Computed shortest interatomic distances across crystals of space group Pa-3

Calculations with PBEsol, carried out in the unnamed plane-wave code, give the shortest interatomic distances of the 8 crystals of space group Pa-3 listed below. As for the mean atomic mass, it follows from the formula rather than from the calculations.

| crystal | mean atomic mass (u) | shortest distance (Å) |
|---|---|---|
| PdSb2 | 117 | 2.676 |
| PtAs2 | 115 | 2.424 |
| MgF2 | 21 | 2.023 |
| Bi2Pt | 204 | 2.777 |
| PtSb2 | 146 | 2.679 |
| GaAs | 72 | 2.425 |
| FeS2 | 40 | 2.183 |
| AuSb2 | 147 | 2.767 |

With 2.777 Å, Bi2Pt shows the largest shortest interatomic distance of the set, whereas MgF2, at 2.023 Å, shows the smallest shortest interatomic distance. On the whole, a larger shortest interatomic distance goes with a higher mean atomic mass in this table. Compared with PtAs2, GaAs has the larger shortest interatomic distance (2.425 Å against 2.424 Å). Even so, its mean atomic mass is lower: 72 u against 115 u.